# Calculated bulk modulus and density for crystals that contain niobium

This report covers 6 crystals that contain niobium. Their bulk modulus and density were obtained from PBE calculations carried out with GPAW 26.7.0.

| crystal | structure | bulk modulus (GPa) | density (g/cm³) |
|---|---|---|---|
| TaNbN2 | Imm2 | 326.42 | 11.488 |
| NbNiSi | half-Heusler | 177.51 | 6.553 |
| Cs2TaNbO6 | Fm-3m | 169.69 | 7.423 |
| TaNbP4 | Cm | 158.72 | 6.846 |
| TaNbSb2 | Imm2 | 131.52 | 10.069 |
| NbBi | I4_1md | 109.93 | 10.806 |

Sorted from the highest density to the lowest density, the list starts with TaNbN2 at 11.488 g/cm³ and ends with NbNiSi at 6.553 g/cm³. For this set of crystals there is no obvious connection between the density and the bulk modulus.